We calculate the lattice parameter a and density of 8 crystals of space group I4/mmm with PBE+D4, running VASP, and collect the results in this table. Unlike the other columns, the mean atomic mass follows from the formula rather than from the calculations.

```json
[
  {"crystal": "Ba2Bi", "a (Å)": 5.29, "density (g/cm³)": 6.0, "mean atomic mass (u)": 161},
  {"crystal": "KLaBi", "a (Å)": 5.10, "density (g/cm³)": 5.3, "mean atomic mass (u)": 129},
  {"crystal": "Sr2Bi", "a (Å)": 5.08, "density (g/cm³)": 5.5, "mean atomic mass (u)": 128},
  {"crystal": "In", "a (Å)": 3.39, "density (g/cm³)": 7.3, "mean atomic mass (u)": 115},
  {"crystal": "BaAg2Se2", "a (Å)": 4.17, "density (g/cm³)": 7.0, "mean atomic mass (u)": 102},
  {"crystal": "Ca2Bi", "a (Å)": 4.81, "density (g/cm³)": 4.9, "mean atomic mass (u)": 96},
  {"crystal": "Ba2ZnN2", "a (Å)": 4.15, "density (g/cm³)": 5.5, "mean atomic mass (u)": 74},
  {"crystal": "Ba2BeN2", "a (Å)": 4.08, "density (g/cm³)": 5.1, "mean atomic mass (u)": 62}
]
```

- The mean atomic mass and the lattice parameter a tend to rise together: a higher mean atomic mass usually comes with a larger lattice parameter a.
- Compare In with Ca2Bi: In has a higher mean atomic mass (115 u against 96 u), and still its lattice parameter a is smaller (3.39 Å against 4.81 Å).
- The 4 crystals that contain bismuth have a mean lattice parameter a of 5.07 Å. The others average 3.95 Å.
- At 5.29 Å, the lattice parameter a of Ba2Bi is the largest in the table. In sits at the other end with 3.39 Å.